VASP 6.6.1 calculations with PBE+rVV10L gave the densities of states near the Fermi level of the 11 crystals of two elements in the table. Before the property calculations, each structure was relaxed with PBE. The mean atomic mass follows directly from each formula and is not an output of the calculations.

```
crystal    structure  mean atomic mass (u)  DOS within 0.2 eV of the Fermi level (states/eV per atom)
GeSn            Imm2                  95.7                                                       0.06
Ge7Pb           Pmm2                  89.5                                                       0.09
Al7Ni           Cmmm                  30.9                                                       0.39
WMo           P4/mmm                 139.9                                                       0.54
FeAu4           R-3m                 168.7                                                       0.61
Ni2B          I4/mcm                  42.7                                                       0.63
ScIr2    cubic Laves                 143.1                                                       0.67
AlCo           P2_13                  43.0                                                       0.81
FeCo            Cmmm                  57.4                                                       1.09
Mn3Ir       P6_3/mmc                  89.3                                                       1.11
FePd4           R-3m                  96.3                                                       1.19
```

Here the mean atomic mass gives no clear indication of the density of states near the Fermi level. Although GeSn and FePd4 almost match in mean atomic mass, at 95.7 u and 96.3 u, their densities of states near the Fermi level differ clearly, at 0.06 states/eV per atom and 1.19 states/eV per atom. The density of states near the Fermi level ranges from 0.06 states/eV per atom for GeSn to 1.19 states/eV per atom for FePd4.